For 9 crystals that contain antimony, the table gives the minimum direct gaps as calculated with PBE+D3(BJ). The calculations were run in CP2K 2026.2. Before these calculations, the structures had been relaxed with a different method, PBEsol. The mean atomic mass is taken from the formula of each crystal and does not come from the calculations.

```
crystal     structure  mean atomic mass (u)  minimum direct gap (eV)
Mg6SbPN2       P4/mmm                  32.7                     1.28
CaCd2Sb2        P-3m1                 101.7                     0.35
B4SbAs2P        P-42m                  43.2                     1.07
Ga4SbAs2P       P-42m                  72.7                     0.17
Ca6SbPN2       P4/mmm                  42.1                     0.51
B2SbP             R3m                  43.6                     1.56
NaLiSb2F12       R-3m                  31.3                     4.98
Al4Sb3As        P-43m                  68.5                     0.94
Sr6SbPN2       P4/mmm                  70.6                     0.23
```

- At 4.98 eV, the minimum direct gap of NaLiSb2F12 is the largest in this set, while Ga4SbAs2P has the smallest minimum direct gap, 0.17 eV.
- In this table, a larger minimum direct gap mostly goes along with a lower mean atomic mass.
- One exception is B2SbP compared with Ca6SbPN2: its minimum direct gap is larger, 1.56 eV against 0.51 eV, but its mean atomic mass of 43.6 u is higher than the 42.1 u of Ca6SbPN2.